The formation energy and minimum direct gap given here for 9 crystals of space group I-4 are calculated values, obtained with optB88-vdW in SIESTA.

| crystal | formation energy (eV/atom) | minimum direct gap (eV) |
|---|---|---|
| Ca2SiGeN4 | −1.2768 | 3.6 |
| Zn2AlPN4 | −1.0378 | 3.5 |
| Sr2SiGeN4 | −1.1974 | 3.4 |
| Mg2SiGeN4 | −1.1357 | 3.4 |
| ScZn2PN4 | −1.0885 | 3.3 |
| Zn2GaPN4 | −0.7557 | 3.0 |
| Ba2SiGeN4 | −1.0968 | 2.6 |
| Zn2InPN4 | −0.5711 | 1.9 |
| Cd2SiGeN4 | −0.4999 | 1.5 |

Among the crystals listed, Ca2SiGeN4 has the largest minimum direct gap, at 3.6 eV, and Cd2SiGeN4 the smallest, at 1.5 eV. Crystals with a larger minimum direct gap tend to have a lower formation energy. An exception is formed by Zn2AlPN4 and Ba2SiGeN4: Zn2AlPN4 has the larger minimum direct gap (3.5 eV against 2.6 eV), yet its formation energy is higher (−1.0378 eV/atom against −1.0968 eV/atom). Along the series Mg2SiGeN4 3.4 eV, Ca2SiGeN4 3.6 eV, Sr2SiGeN4 3.4 eV, Ba2SiGeN4 2.6 eV, where only one element changes down a group, the minimum direct gap rises at some steps and falls at others.